Using CP2K 2026.2 with PBE+D3, we calculated the effective hole mass, effective electron mass and band gap for 8 crystals of three elements. The table shows what came out. Before these calculations, the structures were relaxed with a different method, PBE. Note for the mean atomic mass: it comes from the formula alone, not from the calculations.

```
crystal  structure  hole mass (mₑ)  mean atomic mass (u)  electron mass (mₑ)  band gap (eV)
LaAlO3        R-3c            1.66                 42.78                0.69          4.003
SiSnC2        P3m1            0.56                 42.70                0.44          1.399
Si7SnC8        R3m            0.62                 25.71                0.44          0.537
AlInO3        R-3c            1.83                 37.96                0.26          2.022
Mg5SeS4        R3m            0.67                 32.87                0.23          2.499
AlGa5N6         R3            0.45                 38.30                0.19          2.086
Zn5SeS4        R3m            0.39                 53.41                0.15          1.457
GaIn5P6       P31m            0.14                 69.14                0.05          0.567
```

The effective electron mass spans from 0.05 mₑ for GaIn5P6 to 0.69 mₑ for LaAlO3. Crystals with a larger effective electron mass mostly have a larger effective hole mass as well. SiSnC2 and Mg5SeS4 go against this. Although SiSnC2 has the larger effective electron mass of the two, 0.44 mₑ against 0.23 mₑ, its effective hole mass is smaller, 0.56 mₑ against 0.67 mₑ.